**The volumes per atom of crystals of space group P3m1**

Below are calculated values for 8 crystals of space group P3m1. The table gives the volumes per atom, computed with PBE+D3(BJ) in VASP 6.6.1. Unlike the other columns, the mean atomic mass was not calculated. It is taken from the formula.

```
crystal     mean atomic mass (u)  volume per atom (Å³)
GaInAs2                       84                  25.7
NbWSe3S                       91                  19.8
TaReSe2S2                     98                  19.1
Hf2Se3S                      104                  23.5
PtSnTe2S2                    106                  22.9
ScTaTe2Se2                   107                  24.9
NbW3Te4S4                    107                  20.8
TaWTeSe3                     122                  21.7
```

The volume per atom is largest for GaInAs2 (25.7 Å³) and smallest for TaReSe2S2 (19.1 Å³). No clear link between the mean atomic mass and the volume per atom appears in these results. The 5 crystals that contain sulfur have a mean volume per atom of 21.2 Å³. The others have a mean of 24.1 Å³.